For 6 crystals of space group P-4m2 we calculated the estimated Vickers hardness and density with PBEsol, using ABINIT 10.8.3. The results are collected in the table below.

| crystal | estimated Vickers hardness (GPa) | density (g/cm³) |
|---|---|---|
| Ga3InSb4 | 3.9 | 5.60 |
| Ga2SbAs | 5.3 | 5.46 |
| Ga2SbP | 5.9 | 5.03 |
| Si5Sn3 | 6.2 | 4.12 |
| Al2Ga3InP6 | 6.9 | 3.70 |
| GaBP2 | 12.2 | 3.81 |

In general, the density tends to be lower where the estimated Vickers hardness is higher. GaBP2 and Al2Ga3InP6 depart from this pattern: with 12.2 GPa against 6.9 GPa, GaBP2 has the higher estimated Vickers hardness, yet its density of 3.81 g/cm³ is higher than the 3.70 g/cm³ found for Al2Ga3InP6. Crystals that contain antimony, of which there are 3, show a mean density of 5.36 g/cm³, against 3.88 g/cm³ for the rest of the table.